This brief collects calculated values of mean nearest-neighbour distance and maximum zone-centre phonon frequency without LO shift for 12 crystals of space group P6_3/mmc. All calculations were done with MACE-MPA-0 in MACE.

```
crystal  mean nearest-neighbour distance (Å)  max. phonon at Γ, no LO shift (cm⁻¹)
LuMg2                                   3.24                                 213.6
Li9Pb4                                  2.87                                 334.9
SrGaSn                                  2.95                                 180.0
InAgO2                                  2.15                                 552.0
Zr4AlN3                                 2.37                                 504.0
SrInSn                                  3.08                                 153.1
PbBiO2                                  2.34                                 431.5
HfTa3C2                                 2.34                                 608.8
LiSiPb                                  2.93                                 264.2
SrAlSn                                  2.95                                 271.0
LiYO2                                   1.93                                 859.3
GaAgO2                                  2.05                                 630.3
```

As a rule, the mean nearest-neighbour distance is smaller where the maximum zone-centre phonon frequency without LO shift is higher, though the trend is not strict. One exception is LuMg2. Its maximum zone-centre phonon frequency without LO shift of 213.6 cm⁻¹ is higher than the 180.0 cm⁻¹ of SrGaSn, but its mean nearest-neighbour distance, 3.24 Å, is larger than that of SrGaSn, 2.95 Å. Taking only the 4 crystals that contain oxygen, the maximum zone-centre phonon frequency without LO shift averages 618.3 cm⁻¹. The remaining crystals average 316.2 cm⁻¹. At 859.3 cm⁻¹, the maximum zone-centre phonon frequency without LO shift of LiYO2 is the highest in the set. At the other end is SrInSn, with 153.1 cm⁻¹.